Below you'll find volume per atom, density of states near the Fermi level and density for 12 crystals of three elements. These are calculated values. I used CP2K with optB88-vdW. The mean atomic mass column comes straight from the formula, not from the calculations.

<table>
<tr><th>crystal</th><th>structure</th><th>volume per atom (Å³)</th><th>DOS within 0.2 eV of the Fermi level (states/eV per atom)</th><th>density (g/cm³)</th><th>mean atomic mass (u)</th></tr>
<tr><td>CdPbS2</td><td>P4/mmm</td><td>24.51</td><td>0.14</td><td>6.5</td><td>96</td></tr>
<tr><td>Hg3Pt2Sn</td><td>R3m</td><td>23.46</td><td>0.47</td><td>13.1</td><td>185</td></tr>
<tr><td>Ga3Pt2Sn</td><td>R3m</td><td>20.06</td><td>0.38</td><td>9.9</td><td>120</td></tr>
<tr><td>Mg2AgAu</td><td>Heusler</td><td>18.28</td><td>0.26</td><td>8.0</td><td>88</td></tr>
<tr><td>Nb3W2Mo</td><td>P3m1</td><td>17.02</td><td>0.61</td><td>12.1</td><td>124</td></tr>
<tr><td>AgPdSi2</td><td>Cmcm</td><td>16.94</td><td>0.40</td><td>6.6</td><td>68</td></tr>
<tr><td>Zn2Sn2C3</td><td>R3m</td><td>15.22</td><td>0.15</td><td>6.3</td><td>58</td></tr>
<tr><td>Li2GaAu</td><td>F-43m</td><td>15.18</td><td>0.30</td><td>7.7</td><td>70</td></tr>
<tr><td>V2NiS4</td><td>C2/m</td><td>14.90</td><td>0.76</td><td>4.6</td><td>41</td></tr>
<tr><td>NbNiSi4</td><td>F222</td><td>14.27</td><td>0.74</td><td>5.1</td><td>44</td></tr>
<tr><td>Li2GaRh</td><td>F-43m</td><td>13.56</td><td>0.34</td><td>5.7</td><td>47</td></tr>
<tr><td>NbSiC2</td><td>P-4m2</td><td>12.58</td><td>0.70</td><td>4.8</td><td>36</td></tr>
</table>

CdPbS2 has the largest volume per atom, at 24.51 Å³. NbSiC2 has the smallest, at 12.58 Å³. If you sort by mean atomic mass, the volume per atom mostly rises along with it. A higher mean atomic mass tends to mean a larger volume per atom.

The trend breaks for Nb3W2Mo and CdPbS2. Their mean atomic masses are 124 u and 96 u, their volumes per atom 17.02 Å³ and 24.51 Å³. So Nb3W2Mo has the higher mean atomic mass but a smaller volume per atom. Li2GaRh does not follow the tendency either, compared with V2NiS4. Its mean atomic mass is higher, at 47 u against 41 u. Its volume per atom is smaller, though, at 13.56 Å³ against 14.90 Å³. I split the table. The 3 crystals that contain silicon average 14.60 Å³ in volume per atom. The remaining ones average 18.02 Å³.